# Crystals that contain silver and their Young's modulus and Poisson's ratio

This table lists Young's modulus and Poisson's ratio for 15 crystals that contain silver, all calculated with PBE in the unnamed code.

\begin{tabular}{lrrr}
\hline
crystal & structure & Young's modulus (GPa) & Poisson's ratio \\
\hline
AgReO4 & I4\_1/a & 13 & 0.42 \\
KIn2AgSe4 & I-4 & 15 & 0.41 \\
Ag2CS3 & Cmc2\_1 & 24 & 0.35 \\
Ag2Cl & CdI2 type & 34 & 0.39 \\
Ba2NaCu2AgO4 & P-1 & 39 & 0.34 \\
BaCuAgO2 & C2/c & 51 & 0.36 \\
Ti3Ag & Cu3Au type & 56 & 0.42 \\
Zn2AgAu & Heusler & 61 & 0.40 \\
Mg2ZnAg & Heusler & 61 & 0.32 \\
MgHfTlAg & F-43m & 82 & 0.33 \\
VAgO3 & Fd-3m & 87 & 0.40 \\
AgAuPd2 & C2/m & 124 & 0.35 \\
TaAgO3 & Fd-3m & 154 & 0.30 \\
Al4Ni3Ag & R-3m & 157 & 0.30 \\
TaNbAg2O6 & P4/m & 214 & 0.29 \\
\hline
\end{tabular}

Young's modulus and Poisson's ratio mostly pull in opposite directions in this table. One exception is VAgO3 against Ba2NaCu2AgO4: VAgO3 has the higher Young's modulus (87 GPa versus 39 GPa), but its Poisson's ratio is higher, 0.40 versus 0.34. Likewise, for Ti3Ag and Ag2CS3 the Young's modulus is higher for Ti3Ag (56 GPa vs. 24 GPa), while the Poisson's ratio of Ti3Ag is higher, 0.42 against 0.35. The range of Young's modulus runs from 13 GPa for AgReO4 up to 214 GPa for TaNbAg2O6.